The table below lists the formation energy, density and volume per atom of 7 crystals of space group P-6m2 that contain sulfur, all calculated with PBE in GPAW 26.7.0.

```
crystal   formation energy (eV/atom)  density (g/cm³)  volume per atom (Å³)
Y2MgSiS6                     -1.2875             3.05                 23.00
Y2MgGeS6                     -1.2503             3.27                 23.69
Y2MgSnS6                     -1.2998             3.46                 24.61
Y2ZnSnS6                     -1.1326             3.80                 24.23
Y4As2S3                      -1.6510             4.35                 25.54
TaInS2                       -0.8872             6.97                 21.43
Ta3GeS4O                     -0.4083             7.23                 19.40
```

Crystals with a higher formation energy tend to have a smaller volume per atom, although the relation is not strict. The comparison of Y2ZnSnS6 with Y2MgSiS6 runs against this pattern. Although Y2ZnSnS6 has a higher formation energy (-1.1326 eV/atom versus -1.2875 eV/atom), its volume per atom of 24.23 Å³ is larger than that of Y2MgSiS6 (23.00 Å³). A clear trend appears in the series Y2MgSiS6 23.00 Å³, Y2MgGeS6 23.69 Å³, Y2MgSnS6 24.61 Å³. Here a single element moves down its group, and the volume per atom becomes larger each time. The values of volume per atom span the interval between Ta3GeS4O, at 19.40 Å³, and Y4As2S3, at 25.54 Å³. Volumes calculated with PBE tend to be slightly larger than measured values, which makes the resulting densities slightly too low.